Computed values of longitudinal speed of sound, transverse speed of sound, lattice parameter b and shear modulus for crystals of space group Pm that contain palladium

In the table I have put together the longitudinal speed of sound, transverse speed of sound, lattice parameter b and shear modulus of 13 crystals of space group Pm that contain palladium. I calculated every value myself in LAMMPS 22 Jul 2025 at the EAM level.

| crystal | longitudinal speed of sound (km/s) | transverse speed of sound (km/s) | b (Å) | shear modulus (GPa) |
|---|---|---|---|---|
| Fe9CoPdPt | 5.5 | 2.80 | 4.051 | 79.5 |
| Fe3Co2Ni6Pd | 5.1 | 2.53 | 3.586 | 57.1 |
| Co2Ni8PdPt | 5.1 | 2.50 | 3.576 | 67.1 |
| Co10AgPd3 | 5.1 | 2.45 | 2.622 | 57.8 |
| Fe2Ni8PdPt | 4.9 | 2.43 | 3.597 | 62.4 |
| Co10Ag3Pd | 5.0 | 2.39 | 2.643 | 53.8 |
| Fe3Pd5 | 4.8 | 2.26 | 2.699 | 54.2 |
| Fe3Co3Ni3Pd2Pt | 4.6 | 2.19 | 2.590 | 51.1 |
| Fe2Ni4PdPt | 4.6 | 2.19 | 3.606 | 54.3 |
| CoNi2PdPt | 4.6 | 2.13 | 2.620 | 57.2 |
| CoNiPdPt | 4.6 | 2.10 | 2.663 | 59.8 |
| Fe2Ni5Pd4Pt | 4.5 | 2.08 | 3.667 | 48.2 |
| Fe3Co3Ni3PdPt2 | 4.5 | 2.04 | 2.578 | 49.3 |

At the top of the range for transverse speed of sound is Fe9CoPdPt with 2.80 km/s, and at the bottom is Fe3Co3Ni3PdPt2 with 2.04 km/s. As far as I can see, the longitudinal speed of sound tends to be higher where the transverse speed of sound is higher, with some exceptions. An example that breaks the pattern is Fe2Ni8PdPt compared with Co10Ag3Pd. Its transverse speed of sound (2.43 km/s) is higher than that of Co10Ag3Pd (2.39 km/s), and still its longitudinal speed of sound (4.9 km/s) is lower than the 5.0 km/s of Co10Ag3Pd.

Calculations like these do not show whether all of these crystals can actually be made, and some of them exist only on paper.